**Films with (11-20) faces: band gap and ionisation energy**

This table holds calculated band gap and ionisation energy for 11 films with (11-20) faces. The calculations used PBE0@PBE and were run in GPAW 26.7.0. Before these calculations, all structures had been relaxed with LDA.

\begin{tabular}{lrrrr}
\hline
crystal & crystal structure & film & band gap (eV) & ionisation energy (eV) \\
\hline
B3SbAsP(11-20) & P3m1 & 6.8 Å & 1.6 & 5.70 \\
AlGaSbAs(11-20) & R3m & 8.3 Å & 2.0 & 5.53 \\
InAlN2(11-20) & P3m1 & 8.2 Å & 2.8 & 6.45 \\
Si3Ge(11-20) & P3m1 & 5.8 Å, H-capped & 3.5 & 5.89 \\
NaAlSeS(11-20) & R3m & 9.0 Å & 3.6 & 5.83 \\
Zn2CdTe3(11-20) & P3m1 & 4.3 Å & 3.8 & 6.20 \\
Mg2ZnCdO4(11-20) & P3m1 & 8.2 Å & 3.9 & 7.19 \\
SnC(11-20) & wurtzite & 5.3 Å, H-capped & 4.6 & 5.89 \\
Mg3ZnO4(11-20) & P3m1 & 6.4 Å & 4.9 & 7.26 \\
Cs2ICl(11-20) & R-3m & 10.0 Å & 5.4 & 6.21 \\
NaNbO3(11-20) & R3c & 5.4 Å & 6.0 & 7.17 \\
\hline
\end{tabular}

Of all crystals listed, NaNbO3(11-20) has the largest band gap (6.0 eV) and B3SbAsP(11-20) the smallest (1.6 eV). The band gap and the ionisation energy tend to increase together in this table. SnC(11-20) and InAlN2(11-20) go against this tendency. SnC(11-20) has the larger band gap of the two (4.6 eV against 2.8 eV). Yet its ionisation energy is lower: 5.89 eV against 6.45 eV. Cs2ICl(11-20) and Mg2ZnCdO4(11-20) also break the trend. The band gap is larger for Cs2ICl(11-20): 5.4 eV against 3.9 eV. The ionisation energy of Cs2ICl(11-20) is nevertheless lower than that of Mg2ZnCdO4(11-20), at 6.21 eV against 7.19 eV. The mean band gap is 4.9 eV for crystals that contain oxygen, of which there are 3. For the rest it is 3.4 eV.